# Crystals that contain cadmium: band gaps

This table holds calculated values of the band gaps for 11 crystals that contain cadmium. The calculations were done in GPAW at the PBE level. We take the crystal structures as relaxed earlier with r2SCAN. The mean atomic mass is simply worked out from the formula, so it is not a result of the calculations.

| crystal | band gap (eV) | mean atomic mass (u) |
|---|---|---|
| Cd3Hg3SeS5 (P3m1) | 0.00 | 98 |
| CdSiBi2 (I-42d) | 0.00 | 140 |
| CdPb3Te2S2 (Cmm2) | 0.00 | 132 |
| Tl2CdGeTe4 (I-42m) | 0.44 | 138 |
| Cd5Te3Se2 (Cm) | 0.49 | 110 |
| ZnCdTe2 (P3m1) | 0.74 | 108 |
| CdPbSe2 (P3m1) | 0.98 | 119 |
| CdPbS2 (P3m1) | 1.22 | 96 |
| MgCd2S3 (Cmc2_1) | 1.78 | 58 |
| Cd2HF3 (Pn-3m) | 2.81 | 47 |
| Mg3Be3Cd2S8 (Cmm2) | 2.88 | 36 |

There is a general tendency for the mean atomic mass to be lower in crystals whose band gap is larger. Not every pair follows this. Although CdPbSe2 has a larger band gap than Cd3Hg3SeS5 (0.98 eV against 0.00 eV), its mean atomic mass is higher (119 u against 98 u). For the 4 crystals that contain tellurium, the mean band gap comes to 0.42 eV. The remaining crystals average 1.38 eV. The band gaps given here come from PBE, which usually yields smaller values than measurement.